For 6 crystals that contain titanium, we calculated net spin moment per atom, degree of spin polarisation near the Fermi level and density of states near the Fermi level with PBE in FLEUR. The results are in the table. The relaxed structures come from PBEsol. Mean atomic masses come from the formulas, not from the calculations.

```
crystal           net moment per atom (μB)  mean atomic mass (u)  degree of spin polarisation (%)  DOS within 0.2 eV of the Fermi level (states/eV per atom)
Li2TiNiS4 (P2/m)                      0.06                    31                               26                                                      0.511
Ti3Fe5 (Im-3m)                        0.53                    53                               44                                                      0.632
Ti2Fe4PbC (R-3m)                      0.40                    67                               37                                                      0.912
Hf2TiVN4 (Cmmm)                       0.12                    64                                6                                                      0.395
TiMnGa2 (Cmmm)                        0.55                    61                                5                                                      0.640
KTiPI (R3m)                           0.25                    61                               96                                                      0.551
```

Crystals with a higher density of states near the Fermi level mostly have a larger net spin moment per atom as well. Li2TiNiS4 is an exception. Its density of states near the Fermi level is higher than that of Hf2TiVN4 (0.511 states/eV per atom against 0.395 states/eV per atom), but its net spin moment per atom is smaller (0.06 μB against 0.12 μB). The density of states near the Fermi level is highest for Ti2Fe4PbC, with 0.912 states/eV per atom, and lowest for Hf2TiVN4, with 0.395 states/eV per atom.